### Films with (11-20) faces: surface energy and mean nearest-neighbour distance

Here we turn to 9 films with (11-20) faces. Their surface energy and mean nearest-neighbour distance, as calculated with PET-MAD-S 1.6+D3(BJ) in UPET, are listed in the table that follows.

| crystal | crystal structure | film | surface energy (J/m²) | mean nearest-neighbour distance (Å) |
|---|---|---|---|---|
| Al2PN(11-20) | P3m1 | 3.5 Å | 0.6 | 1.90 |
| GaInN2(11-20) | P3m1 | 5.0 Å | 1.7 | 1.93 |
| MgCd2O3(11-20) | P3m1 | 3.5 Å | 1.0 | 1.96 |
| In2CS(11-20) | P3m1 | 3.8 Å | 0.8 | 2.19 |
| GaInAsP(11-20) | P3m1 | 4.1 Å | 0.6 | 2.38 |
| AlInP2(11-20) | R3m | 8.1 Å | 0.9 | 2.38 |
| AlGa4As5(11-20) | R3m | 4.0 Å | 0.7 | 2.40 |
| GaInSbAs(11-20) | R3m | 6.5 Å | 0.7 | 2.53 |
| SrIn2P2(11-20) | P6_3/mmc | 6.2 Å | 1.0 | 2.60 |

In the table, SrIn2P2(11-20) has the largest mean nearest-neighbour distance and Al2PN(11-20) the smallest, with values of 2.60 Å and 1.90 Å respectively. For these crystals, knowing the surface energy tells us little about the mean nearest-neighbour distance, since the two are not clearly related here.